Log entry, crystals that contain molybdenum: density of states near the Fermi level and mean nearest-neighbour distance

We ran optB88-vdW calculations in Quantum ESPRESSO on 6 crystals that contain molybdenum and collected their density of states near the Fermi level and mean nearest-neighbour distance in the table below.

| crystal | structure | DOS within 0.2 eV of the Fermi level (states/eV per atom) | mean nearest-neighbour distance (Å) |
|---|---|---|---|
| Ta2Mo | I4/mmm | 0.92 | 2.78 |
| AgMo | Cmmm | 0.70 | 2.66 |
| W2Mo | I4/mmm | 0.54 | 2.75 |
| MoAs | NiAs type | 0.54 | 2.56 |
| MoN | NiAs type | 0.49 | 2.18 |
| MoSi2 | I4/mmm | 0.08 | 2.60 |

Of all the entries, Ta2Mo has the largest mean nearest-neighbour distance, at 2.78 Å, and MoN has the smallest, at 2.18 Å. Crystals with a higher density of states near the Fermi level tend to have a larger mean nearest-neighbour distance as well, though this is a tendency and not a strict rule. For AgMo and W2Mo the rule breaks down. The density of states near the Fermi level is 0.70 states/eV per atom for AgMo and 0.54 states/eV per atom for W2Mo, while the mean nearest-neighbour distance is 2.66 Å for AgMo and 2.75 Å for W2Mo, so the mean nearest-neighbour distance of AgMo is smaller.